Below are 7 crystals of two elements with their Poisson's ratio, longitudinal speed of sound, elastic constant C44 and transverse speed of sound. The values come from revPBE calculations run in SIESTA.

| crystal | structure | Poisson's ratio | longitudinal speed of sound (km/s) | C44 (GPa) | transverse speed of sound (km/s) |
|---|---|---|---|---|---|
| YZn | CsCl type | 0.284 | 4.47 | 48 | 2.5 |
| SiGe3 | P-4m2 | 0.178 | 5.55 | 65 | 3.5 |
| NbIr3 | Cu3Au type | 0.238 | 5.60 | 243 | 3.3 |
| FePd3 | Cu3Au type | 0.320 | 4.95 | 96 | 2.5 |
| GaAs | zinc blende | 0.222 | 4.79 | 49 | 2.9 |
| RuSi | CsCl type | 0.314 | 6.62 | 68 | 3.4 |
| LiHg | CsCl type | 0.214 | 2.80 | 39 | 1.7 |

Among these crystals, NbIr3 has the highest elastic constant C44 (243 GPa) and LiHg the lowest elastic constant C44 (39 GPa). Where the longitudinal speed of sound is higher, the elastic constant C44 is mostly higher too. SiGe3 and FePd3 go against this. Although SiGe3 has the higher longitudinal speed of sound of the two (5.55 km/s and 4.95 km/s), its elastic constant C44 of 65 GPa is lower than the 96 GPa of FePd3. The longitudinal speed of sound of SiGe3 is 5.55 km/s, close to the 5.60 km/s of NbIr3. The elastic constant C44, however, is 65 GPa for SiGe3 and 243 GPa for NbIr3.